**Calculated minimum direct gap and mean nearest-neighbour distance for crystals of three elements**

The table lists minimum direct gap and mean nearest-neighbour distance for 15 crystals of three elements. All values were calculated with PBE in VASP.

```
crystal,structure,minimum direct gap (eV),mean nearest-neighbour distance (Å)
K2NaCl3,P-3m1,4.95,3.04
Mg2CdAs2,P-3m1,0.19,2.72
Mn2PBr,R-3m,0.94,2.55
MgZnSe2,P-4m2,1.73,2.52
Al3InAs4,Amm2,0.97,2.50
Al2HgS4,P-42m,1.56,2.33
Sr4Nb2O9,P-3m1,3.03,2.13
Hf2TiO6,P-3m1,1.94,2.13
BaTiO3,I4/m,2.80,1.98
Si4SnC5,Cm,1.36,1.91
Si6GeC7,I-4m2,1.42,1.90
ZnCdH4,Cmmm,1.43,1.87
HfSiO4,I-4m2,4.07,1.84
Zn3BeO4,Cm,1.37,1.83
ScBN2,Pna2_1,1.89,1.70
```

In this table, minimum direct gap and mean nearest-neighbour distance show no clear relation. K2NaCl3 has the largest mean nearest-neighbour distance in the table, at 3.04 Å. ScBN2 has the smallest mean nearest-neighbour distance, at 1.70 Å.